# Values of density, volume per atom and density of states near the Fermi level in crystals of space group R-3m

The density, volume per atom and density of states near the Fermi level in this table rest on calculations with r2SCAN in GPAW and cover 12 crystals of space group R-3m. The formula gives the mean atomic mass directly. It is not an outcome of the calculations.

```json
[
  {"crystal": "Li3In2", "density (g/cm³)": 4.4, "volume per atom (Å³)": 18.91, "mean atomic mass (u)": 50.09, "DOS within 0.2 eV of the Fermi level (states/eV per atom)": 0.2},
  {"crystal": "HfAlC2", "density (g/cm³)": 8.4, "volume per atom (Å³)": 11.30, "mean atomic mass (u)": 57.37, "DOS within 0.2 eV of the Fermi level (states/eV per atom)": 0.5},
  {"crystal": "Zn2PBr", "density (g/cm³)": 5.2, "volume per atom (Å³)": 19.21, "mean atomic mass (u)": 60.41, "DOS within 0.2 eV of the Fermi level (states/eV per atom)": 0.1},
  {"crystal": "AlRu", "density (g/cm³)": 7.6, "volume per atom (Å³)": 13.94, "mean atomic mass (u)": 64.03, "DOS within 0.2 eV of the Fermi level (states/eV per atom)": 0.7},
  {"crystal": "NaTaP2", "density (g/cm³)": 5.7, "volume per atom (Å³)": 19.31, "mean atomic mass (u)": 66.47, "DOS within 0.2 eV of the Fermi level (states/eV per atom)": 0.3},
  {"crystal": "AlAg", "density (g/cm³)": 6.8, "volume per atom (Å³)": 16.47, "mean atomic mass (u)": 67.43, "DOS within 0.2 eV of the Fermi level (states/eV per atom)": 0.3},
  {"crystal": "HfZn3Ga3", "density (g/cm³)": 7.8, "volume per atom (Å³)": 17.76, "mean atomic mass (u)": 83.40, "DOS within 0.2 eV of the Fermi level (states/eV per atom)": 0.3},
  {"crystal": "Y", "density (g/cm³)": 4.5, "volume per atom (Å³)": 33.17, "mean atomic mass (u)": 88.91, "DOS within 0.2 eV of the Fermi level (states/eV per atom)": 1.7},
  {"crystal": "NbMo3", "density (g/cm³)": 9.8, "volume per atom (Å³)": 16.16, "mean atomic mass (u)": 95.19, "DOS within 0.2 eV of the Fermi level (states/eV per atom)": 0.5},
  {"crystal": "NaPb", "density (g/cm³)": 6.6, "volume per atom (Å³)": 28.86, "mean atomic mass (u)": 115.09, "DOS within 0.2 eV of the Fermi level (states/eV per atom)": 0.6},
  {"crystal": "TaMo", "density (g/cm³)": 13.7, "volume per atom (Å³)": 16.73, "mean atomic mass (u)": 138.45, "DOS within 0.2 eV of the Fermi level (states/eV per atom)": 0.8},
  {"crystal": "PtRu", "density (g/cm³)": 17.0, "volume per atom (Å³)": 14.46, "mean atomic mass (u)": 148.07, "DOS within 0.2 eV of the Fermi level (states/eV per atom)": 1.4}
]
```

Crystals with a larger volume per atom tend to have a lower density, though not in every case. One exception involves TaMo and AlRu. The volume per atom of TaMo (16.73 Å³) exceeds that of AlRu (13.94 Å³), while its density (13.7 g/cm³) is higher than that of AlRu (7.6 g/cm³).

The mean atomic mass explains why TaMo is denser than AlRu despite its larger volume per atom. It is 138.45 u for TaMo and 64.03 u for AlRu. With volumes per atom of 16.47 Å³ and 16.73 Å³, AlAg and TaMo are close in volume per atom. Their densities, 6.8 g/cm³ and 13.7 g/cm³, are not. PtRu shows the highest density in the table, at 17.0 g/cm³, while Li3In2 shows the lowest density, at 4.4 g/cm³.